Table of layer spacing, density of states near the Fermi level and mean nearest-neighbour distance for sheets that contain tin

The table below lists the layer spacing, density of states near the Fermi level and mean nearest-neighbour distance of 17 sheets that contain tin, all calculated with r2SCAN+D3(BJ) in VASP.

| crystal | form | layer spacing (Å) | DOS within 0.2 eV of the Fermi level (states/eV per atom) | mean nearest-neighbour distance (Å) |
|---|---|---|---|---|
| CuSnO2 | 2 layers | 4.51 | 0.23 | 2.0012 |
| NbSnS4 | 2 layers | 5.78 | 0.44 | 2.4732 |
| TiTaSnS6 | 2 layers | 5.79 | 0.20 | 2.4301 |
| TaSnS4 | 2 layers | 5.81 | 0.41 | 2.4817 |
| TaSnSeS3 | 2 layers | 5.92 | 0.39 | 2.4884 |
| VSnSe2S2 | 2 layers | 5.92 | 0.34 | 2.4665 |
| TaSnSe2S2 | 2 layers | 5.99 | 0.38 | 2.5228 |
| VSnSe4 | 2 layers | 6.03 | 0.40 | 2.5526 |
| TiSnSe2S2 | 2 layers | 6.05 | 0.19 | 2.5109 |
| TiSnSe3S | 2 layers | 6.12 | 0.18 | 2.5331 |
| ZrSnSe4 | 2 layers | 6.22 | 0.16 | 2.6863 |
| HfSnSe4 | 3 layers | 6.25 | 0.19 | 2.6765 |
| SnTeS | parallel, Te over Sn | 6.44 | 0.27 | 2.7272 |
| TiSnTe2Se2 | 2 layers | 6.52 | 0.20 | 2.6640 |
| HfSnTe2S2 | 2 layers | 6.55 | 0.14 | 2.6583 |
| HfSnTe2Se2 | 2 layers | 6.66 | 0.17 | 2.7343 |
| CdSnTeSe | 3 layers | 8.21 | 0.12 | 2.7601 |

NbSnS4 has the highest density of states near the Fermi level here, 0.44 states/eV per atom, while CdSnTeSe has the lowest density of states near the Fermi level, 0.12 states/eV per atom. Crystals with a larger layer spacing mostly have a lower density of states near the Fermi level. The tendency does not hold everywhere. Compare VSnSe4 and CuSnO2: the layer spacing is 6.03 Å for VSnSe4 and 4.51 Å for CuSnO2, while the density of states near the Fermi level is 0.40 states/eV per atom for VSnSe4 and 0.23 states/eV per atom for CuSnO2, so the density of states near the Fermi level of VSnSe4 is higher. The tendency does not hold for TaSnSe2S2 and TiTaSnS6 either. The layer spacing is larger for TaSnSe2S2 (5.99 Å) than for TiTaSnS6 (5.79 Å), but the density of states near the Fermi level of TaSnSe2S2 is higher, 0.38 states/eV per atom as opposed to 0.20 states/eV per atom.